The maximum shift of a host atom, gap between filled and empty levels and outward shift of the neighbours in the following table are calculated values. They were obtained with PBEsol in VASP 6.6.1 for 8 point defects in crystals that contain silicon.

```
crystal,crystal structure,defect,max. shift of a host atom (Å),gap between filled and empty levels (eV),mean outward shift of neighbours (Å)
Si11Ge3,R3m,"Si vacancy (site 7 of 11), cell of 41 atoms",0.4,0.000,-0.38
Mg2SiSnAs4,C2,"Si-on-Sn antisite, −3% biaxial strain in the (110) plane, cell of 32 atoms",0.2,1.069,-0.22
Si3Ge,Pm,"Si vacancy (site 9 of 9), cell of 23 atoms",0.4,0.000,-0.15
SiC,P6_3mc,"C vacancy (site 1 of 2), cell of 31 atoms",0.1,0.049,0.03
TiSiC2,P3m1,"Ti-on-Si antisite (site 4 of 4), cell of 48 atoms",0.1,0.844,0.10
Si4SnC5,P3m1,"Si-on-C antisite (site 4 of 5), cell of 40 atoms",0.3,0.268,0.22
MgSiN2,I-42d,"Si vacancy, cell of 31 atoms",0.3,0.227,0.34
ZnCdSiO4,I2_12_12_1,"Cd-on-Si antisite, cell of 28 atoms",0.7,0.000,0.39
```

Averaged over the 3 crystals that contain carbon, the maximum shift of a host atom comes to 0.2 Å. The other crystals average 0.4 Å. As a tendency, a crystal with a larger maximum shift of a host atom has a smaller gap between filled and empty levels. Not every pair fits. Take the Si-on-C antisite in Si4SnC5 (maximum shift of a host atom 0.3 Å, gap between filled and empty levels 0.268 eV) and the C vacancy in SiC (maximum shift of a host atom 0.1 Å, gap between filled and empty levels 0.049 eV): the Si-on-C antisite in Si4SnC5 has the larger maximum shift of a host atom, yet its gap between filled and empty levels is larger.